Listed below are 8 films with (010) faces with their surface energy and mean nearest-neighbour distance. These are calculated values, obtained with PBE in VASP.

```
crystal           crystal structure    film  surface energy (J/m²)  mean nearest-neighbour distance (Å)
Zn2Hg3Te4Se(010)                 Cm   4.5 Å                    0.1                                2.606
Na3Ag2F5(010)                  Immm   9.7 Å                    0.2                                2.384
Sb2Te2Se(010)                    Pm  14.7 Å                    0.3                                2.833
Pb6Se5S(010)                   C2/m  19.7 Å                    0.3                                2.967
ZnCuS2(010)                  Pmc2_1  13.0 Å                    0.4                                2.272
AlGa2N3(010)                   Imm2  19.1 Å                    1.7                                1.911
Mg3ZnO4(010)                   C2/m   7.6 Å                    1.9                                2.047
HfO2(010)                    P2_1/c   5.2 Å                    2.4                                1.973
```

The surface energy and the mean nearest-neighbour distance tend to move in opposite directions: crystals with a higher surface energy mostly show a smaller mean nearest-neighbour distance. This does not hold for Pb6Se5S(010) and Zn2Hg3Te4Se(010). The surface energy of Pb6Se5S(010) is higher, at 0.3 J/m² against 0.1 J/m², but its mean nearest-neighbour distance is larger, at 2.967 Å against 2.606 Å. Of the crystals in the table, 3 contain selenium. Their mean surface energy is 0.2 J/m², while that of the others is 1.3 J/m².